# Point defects in crystals that contain nickel, calculated defect formation energy and outward shift of the neighbours

This table holds calculated defect formation energy and outward shift of the neighbours for 7 point defects in crystals that contain nickel. The method was PET-OMat-S, and the program was UPET.

| crystal | crystal structure | defect | defect formation energy (eV) | mean outward shift of neighbours (Å) |
|---|---|---|---|---|
| Co4NiSi10 | C2/m | Si vacancy (site 5 of 5), cell of 29 atoms | 2.001 | -0.14 |
| Al3CoNi2 | Cmmm | Ni vacancy, cell of 23 atoms | 1.010 | -0.07 |
| NiPd | R-3m | Ni-on-Pd antisite, cell of 32 atoms | 0.133 | -0.04 |
| AlCoNi | P3m1 | Al vacancy, cell of 26 atoms | 1.385 | -0.03 |
| Ni2Cu3AgSn2 | Pm | Ag-on-Sn antisite (site 1 of 2), cell of 32 atoms | 0.582 | -0.01 |
| NiSe2 | Pa-3 | Ni-on-Se antisite, cell of 24 atoms | 0.852 | 0.01 |
| Ni7Ag | Fm-3m | Ag-on-Ni antisite (next to 2 Ag and 10 Ni), cell of 32 atoms | -0.422 | 0.07 |

The outward shift of the neighbours is largest for the Ag-on-Ni antisite in Ni7Ag and smallest for the Si vacancy in Co4NiSi10. The two values are 0.07 Å and -0.14 Å. A larger outward shift of the neighbours usually goes with a lower defect formation energy in this table.

Not all pairs follow the trend. The Ni-on-Se antisite in NiSe2 has a larger outward shift of the neighbours than the Ni-on-Pd antisite in NiPd (0.01 Å vs. -0.04 Å). Its defect formation energy is higher, though: 0.852 eV vs. 0.133 eV. Group 1: the 3 crystals that contain cobalt, mean outward shift of the neighbours -0.08 Å. Group 2: all others, mean outward shift of the neighbours 0.01 Å.

Neutral defects only. The reference for exchanged atoms is the pure elements.